Band gap and net spin moment per atom for a set of single layers

The table below lists the band gap and net spin moment per atom of 19 single layers, calculated with r2SCAN in GPAW. The structures used here are those obtained from a relaxation with PBEsol.

```
crystal     band gap (eV)  net moment per atom (μB)
CrWGe2Te6             0.2                      0.59
CrBr3                 2.3                      0.75
NbCrSe4               0.0                      0.45
MnI2                  1.9                      1.67
MnBi2S4               1.3                      0.71
MnPbI2Cl2             2.9                      0.83
Cr3CoS4Br4            0.2                      0.75
CrBr2Cl               2.3                      0.75
CrWPb2Te6             0.0                      0.28
CrClO                 1.7                      1.00
TiCl3                 0.3                      0.25
NiICl                 0.9                      0.67
VTeSe                 0.0                      0.41
AlFeP2S6              0.6                      0.30
VFeI6                 0.0                      0.38
CrAsSe4               0.0                      0.38
Ta2VS6                0.2                      0.33
VS2                   0.4                      0.33
NiBrCl                1.9                      0.67
```

MnI2 shows the largest net spin moment per atom, 1.67 μB, whereas TiCl3 shows the smallest, 0.25 μB. There is a general tendency for the net spin moment per atom to be larger in crystals whose band gap is larger. Comparing TiCl3 with NbCrSe4 gives a counterexample. The band gap is larger for TiCl3 (0.3 eV against 0.0 eV), while the net spin moment per atom is smaller (0.25 μB against 0.45 μB). Averaged over the 3 crystals that contain manganese, the net spin moment per atom is 1.07 μB. For the others the average is 0.52 μB.